Density and volume per atom for a set of crystals of space group Pm

Below are density and volume per atom for 10 crystals of space group Pm, as obtained from calculations with SevenNet-0 in SevenNet.

```
crystal	density (g/cm³)	volume per atom (Å³)
Al2GaBN4	4.108	9.63
HfSi5N8	4.391	11.64
Mg3Zn5O8	4.439	12.34
AlGa2BN4	4.924	9.83
TaNb2VO10	4.947	13.85
Si2GeSn3N8	5.093	13.90
TaNbO5	5.877	14.28
MgHg3SeS3	6.160	27.00
Ni4Si3Ge	6.474	12.56
Ni4SiGe3	7.527	13.26
```

The data show a tendency for density to increase with volume per atom: entries with a larger volume per atom mostly have a higher density. Compared with Ni4Si3Ge, Si2GeSn3N8 has a larger volume per atom (13.90 Å³ against 12.56 Å³) but a lower density (5.093 g/cm³ against 6.474 g/cm³), contrary to the tendency.

Dividing the mean atomic mass (in u) by the volume per atom (in Å³) gives the density in u/Å³. A factor of 1.6605 converts this to g/cm³. The 4 crystals that contain nitrogen have a mean volume per atom of 11.25 Å³. For the others the mean is 15.55 Å³.